Calculations with PBEsol in Quantum ESPRESSO provided the formation energy and band gap of the 20 crystals of space group C2 that contain tin collected in the following table. The mean atomic mass requires no calculation of the crystal, since it is fixed by the chemical formula.

```
crystal        formation energy (eV/atom)  band gap (eV)  mean atomic mass (u)
In4CuAuSn4                        −0.0686            0.0                119.46
SiGe5Sn2Pb2                        0.1466            0.0                104.31
ZnCu2SnSe2S2                      −0.4221            0.0                 66.66
In4NiAuSn4                        −0.1314            0.0                118.98
Si3Ge5Sn2                          0.0373            0.4                 68.48
Zn2Sn2AsP3                        −0.1737            0.6                 67.00
CsRbSnI3Br3                       −1.2456            0.6                106.39
CdHgSnSe2S2                       −0.3576            0.7                 93.40
ZrHfSn2Se8                        −0.5730            0.8                 94.91
ZrSnSe2S2                         −0.6548            0.9                 72.00
Si2GeSn3N8                        −0.2856            1.1                 42.64
Si2Ge3SnN8                        −0.4087            1.9                 36.06
WSnO5                             −1.8908            2.4                 54.65
GeSnO4                            −1.4887            2.5                 42.56
SnC2O6                            −1.1477            2.7                 26.53
SiGe2SnO8                         −1.8873            2.9                 35.00
Ca2SiGeSn2O10                     −2.3875            3.0                 36.14
Si2SnO6                           −2.3348            3.3                 30.10
HfSiGeSnO8                        −2.2602            3.4                 43.83
Si3SnO8                           −2.4856            3.5                 27.58
```

A comparison of averages gives a mean band gap of 3.0 eV for the 8 crystals that contain oxygen, against 0.6 eV for all other entries. In general, the band gap tends to be smaller where the formation energy is higher. One deviation concerns Si2Ge3SnN8 and CsRbSnI3Br3. The formation energy is higher for Si2Ge3SnN8, at −0.4087 eV/atom against −1.2456 eV/atom, but the band gap of Si2Ge3SnN8, 1.9 eV, is larger than that of CsRbSnI3Br3, 0.6 eV. A further exception is found for Zn2Sn2AsP3 and ZnCu2SnSe2S2: Zn2Sn2AsP3 has the higher formation energy of the two (−0.1737 eV/atom against −0.4221 eV/atom), yet its band gap of 0.6 eV is larger than that of ZnCu2SnSe2S2 (0.0 eV).